### Calculated band gaps for crystals of three elements

This table holds calculated band gaps for 14 crystals of three elements. The method was PBE+D3, and the program was ABINIT. All calculations use structures relaxed with PBE+D3(BJ). The mean atomic mass is not a calculated result but follows from the formula.

```
crystal           mean atomic mass (u)  band gap (eV)
Sb4Te3Se3 (P2/m)                110.68           0.00
BiSbSe3 (R3m)                   113.53           0.00
As2Te2Se (C2/m)                  96.80           0.00
Sb4Se3S3 (P2/m)                  82.01           0.00
In2TeSe (Cm)                    109.05           0.21
SnPbP2 (R3m)                     96.96           0.45
Sn2Se3S (P3m1)                   84.40           0.52
Al2TeSe (R3m)                    65.13           0.98
BiSbI6 (R3)                     136.52           2.13
LiH2N (Pccn)                      5.74           3.25
LiH2N (P4_2/ncm)                  5.74           3.51
LiH2N (I-4)                       5.74           3.55
LiH2N (Fddd)                      5.74           3.55
LiH2N (P-42_1m)                   5.74           3.94
```

Split by whether they contain hydrogen, the crystals give mean band gaps of 3.56 eV for the 5 that do and 0.48 eV for the others. Where the band gap is larger, the mean atomic mass is mostly lower. BiSbI6 and Sb4Se3S3 go against this tendency. The band gap of BiSbI6 is 2.13 eV and that of Sb4Se3S3 is 0.00 eV, but the mean atomic mass of BiSbI6, 136.52 u, is higher than that of Sb4Se3S3, 82.01 u.